### Point defects in crystals that contain aluminium, density of states near the Fermi level, change in volume per atom and distance to the site's neighbours

Below are density of states near the Fermi level, change in volume per atom and distance to the site's neighbours of 10 point defects in crystals that contain aluminium, calculated with PBE using CP2K 2026.2.

| crystal | crystal structure | defect | DOS within 0.4 eV of the Fermi level (states/eV per atom) | change in volume (%) | mean distance to neighbours (Å) |
|---|---|---|---|---|---|
| TiAl | P4/mmm | 25% Zr | 0.861 | 5.27 | 2.89 |
| TiCr3Al2C2 | P3m1 | 16.7% Nb | 0.729 | 4.23 | 2.18 |
| Ti4AlSi3 | I4/mmm | 25% Ta | 0.578 | 1.93 | 2.78 |
| Ti3NbAl2C2 | P3m1 | 25% Ge | 0.504 | 5.45 | 2.76 |
| Ta3Al5 | Pmmm | 5% Sn | 0.494 | 1.41 | 2.95 |
| Ba3Al2Si2 | Immm | 25% Ge | 0.457 | 1.00 | 2.62 |
| Al4CuIr | I422 | Ni-doped, cell of 24 atoms | 0.395 | −1.54 | 2.53 |
| Nb2AlC | P6_3/mmc | 25% B | 0.374 | 1.23 | 2.23 |
| Ta3AlC2 | P6_3/mmc | 25% Cd | 0.283 | 1.66 | 3.09 |
| Al2AgPd | Heusler | 6.25% Si | 0.235 | 0.22 | 2.73 |

Where the change in volume per atom is larger, the density of states near the Fermi level is mostly higher as well. Ta3AlC2 with 25% Cd breaks the pattern relative to Ba3Al2Si2 with 25% Ge, with a larger change in volume per atom (1.66 % vs 1.00 %) but a lower density of states near the Fermi level (0.283 states/eV per atom vs 0.457 states/eV per atom). Averaged over the 4 crystals that contain titanium, the density of states near the Fermi level is 0.668 states/eV per atom, against 0.373 states/eV per atom for the rest.